Maximum shift of a host atom, outward shift of the neighbours and defect formation energy of point defects in crystals that contain antimony

Listed below are 12 point defects in crystals that contain antimony together with their maximum shift of a host atom, outward shift of the neighbours and defect formation energy. All values were obtained from PET-OMat-S calculations performed in UPET.

```
crystal,crystal structure,defect,max. shift of a host atom (Å),mean outward shift of neighbours (Å),defect formation energy (eV)
Al6SbAs5,P3m1,"Al vacancy (site 4 of 6), cell of 35 atoms",0.492,-0.20,3.18
SrHfNi2Sb2,R3m,"Ni-on-Hf antisite, cell of 24 atoms",0.717,-0.16,2.62
Sb2S3,–,"Sb-on-S antisite (1-fold site), sheet, cell of 30 atoms",0.264,-0.13,1.17
AlGaInSb3,Cm,"Sb vacancy (next to 1 Al, 1 Ga and 2 In), cell of 35 atoms",0.678,-0.09,2.21
FeNi6Sb,P4/mmm,"Fe vacancy, cell of 31 atoms",0.051,-0.02,1.75
GaIn4Sb5,I-4,"In-on-Sb antisite (next to 4 In), cell of 30 atoms",0.044,-0.01,1.25
Sc2Ni2BiSb,R3m,"Ni-on-Sc antisite (10-fold site), cell of 24 atoms",0.118,-0.01,3.05
InNi4Sb,P-6m2,"In-on-Sb antisite, cell of 36 atoms",0.071,0.03,0.21
Bi2Sb2Te5Se,–,"Te-on-Bi antisite, sheet, cell of 20 atoms",0.516,0.04,1.07
Ga2SbAs,P-4m2,"As-on-Ga antisite, cell of 32 atoms",0.186,0.11,1.39
In4Sb3As,P-43m,"Sb-on-As antisite, cell of 32 atoms",0.148,0.15,0.16
NiSbTe4,P2/m,"Sb-on-Ni antisite, cell of 24 atoms",0.396,0.34,0.61
```

As a tendency, the defect formation energy is lower for crystals whose outward shift of the neighbours is larger. The Ni-on-Sc antisite in Sc2Ni2BiSb and the Sb-on-S antisite in Sb2S3 run against the tendency: with an outward shift of the neighbours of -0.01 Å against -0.13 Å, the Ni-on-Sc antisite in Sc2Ni2BiSb has the larger outward shift of the neighbours, whereas its defect formation energy, 3.05 eV against 1.17 eV, is higher. Within the table, the outward shift of the neighbours is largest for the Sb-on-Ni antisite in NiSbTe4, at 0.34 Å, and smallest for the Al vacancy in Al6SbAs5, at -0.20 Å.

Each defect is neutral. The reference for its energy is the exchange of atoms with the pure elements.